### Table of maximum shift of a host atom and maximum gap near the Fermi level for point defects in crystals that contain silver

For 7 point defects in crystals that contain silver, the maximum shift of a host atom and maximum gap near the Fermi level were calculated in the unnamed code with r2SCAN+D3(BJ)-ATM, and the table collects the results.

```
crystal     crystal structure                                                      defect  max. shift of a host atom (Å)  max. gap near the Fermi level (eV)
CuAgBr2                 P-4m2                                Br vacancy, cell of 31 atoms                            1.2                                1.80
AgCNO                    Cmcm                           N-on-C antisite, cell of 32 atoms                            0.8                                2.39
AgCl                rock salt                           Cl interstitial, cell of 33 atoms                            0.7                                1.66
SrAgBiSe3              P2_1/m  Se vacancy (next to 1 Ag, 2 Bi and 3 Sr), cell of 23 atoms                            0.6                                1.37
In2CuAgS4               P-4m2                         In-on-Cu antisite, cell of 32 atoms                            0.4                                0.28
ScZrAgSe4                Imma                                Zr vacancy, cell of 27 atoms                            0.2                                0.45
In5AgSe4S4              P-42m                          S-on-Se antisite, cell of 28 atoms                            0.1                                0.67
```

The maximum shift of a host atom ranged from 0.1 Å for the S-on-Se antisite in In5AgSe4S4 to 1.2 Å for the Br vacancy in CuAgBr2. Where the maximum gap near the Fermi level was larger, the maximum shift of a host atom was usually larger too.

This did not hold for the S-on-Se antisite in In5AgSe4S4 and the In-on-Cu antisite in In2CuAgS4. The S-on-Se antisite in In5AgSe4S4 had a larger maximum gap near the Fermi level (0.67 eV, against 0.28 eV for the In-on-Cu antisite in In2CuAgS4), and yet its maximum shift of a host atom was smaller: 0.1 Å against 0.4 Å. Averaged over the 3 crystals that contain selenium, the maximum shift of a host atom was 0.3 Å, compared with 0.8 Å for the others.